The table below lists the formation energy, density and mean nearest-neighbour distance of 8 crystals of space group P2_1/m that contain silicon, as calculated with PBEsol in the unnamed code. The mean atomic mass is given by the composition and is therefore independent of the calculations reported here.

| crystal | mean atomic mass (u) | formation energy (eV/atom) | density (g/cm³) | mean nearest-neighbour distance (Å) |
|---|---|---|---|---|
| Lu2Si2O7 | 47.10 | −3.2466 | 6.4 | 1.720 |
| ZrNbSi2 | 60.08 | −0.8177 | 6.2 | 2.540 |
| Ti2SiGe | 49.11 | −0.7610 | 5.4 | 2.500 |
| ZrTaSi2 | 82.09 | −0.7401 | 8.5 | 2.536 |
| HfTaSi2 | 103.90 | −0.6818 | 10.9 | 2.526 |
| HfTiSi4 | 56.45 | −0.6539 | 6.3 | 2.517 |
| NiPtSiGe | 88.62 | −0.5508 | 10.4 | 2.361 |
| Pd4SiGe3 | 83.96 | −0.5360 | 9.0 | 2.473 |

On the whole, density and mean atomic mass move in the same direction across the table, although individual crystals depart from this. One departure from the trend concerns Lu2Si2O7 and ZrNbSi2. With a density of 6.4 g/cm³, Lu2Si2O7 lies above ZrNbSi2 at 6.2 g/cm³, but its mean atomic mass, 47.10 u, is lower than that of ZrNbSi2, 60.08 u. The lower density of ZrNbSi2 relative to Lu2Si2O7, despite its heavier atoms, is explained by its volume per atom of 16.2 Å³, compared with 12.2 Å³ for Lu2Si2O7. The density ranges from 5.4 g/cm³ for Ti2SiGe to 10.9 g/cm³ for HfTaSi2.